### Computed formation energy, density and lattice parameter a for crystals of space group Pm-3m that contain carbon

This table covers 6 crystals of space group Pm-3m that contain carbon. The formation energy, density and lattice parameter a shown for each were computed with SCAN, and the runs were done in VASP.

| crystal | formation energy (eV/atom) | density (g/cm³) | a (Å) |
|---|---|---|---|
| Sc3GaC | -0.7993 | 4.02 | 4.4709 |
| Sc3AlC | -0.7100 | 3.16 | 4.5027 |
| Sc3InC | -0.8691 | 4.66 | 4.5346 |
| Sc3CdC | -0.6279 | 4.61 | 4.5382 |
| Lu3AlC | -0.5551 | 9.01 | 4.7014 |
| Lu3TlC | -0.7066 | 11.70 | 4.7214 |

Of all the crystals listed, Lu3TlC has the largest lattice parameter a (4.7214 Å) and Sc3GaC the smallest (4.4709 Å). If you sort the crystals by lattice parameter a, the density mostly increases along with it, though a few crystals break the pattern.

Compare Sc3AlC and Sc3GaC. The lattice parameter a is larger for Sc3AlC (4.5027 Å against 4.4709 Å), but the density of Sc3AlC is lower (3.16 g/cm³ against 4.02 g/cm³), contrary to the trend. In the series Sc3AlC 4.5027 Å, Sc3GaC 4.4709 Å, Sc3InC 4.5346 Å, with one element changing down its group, the lattice parameter a does not follow a single direction.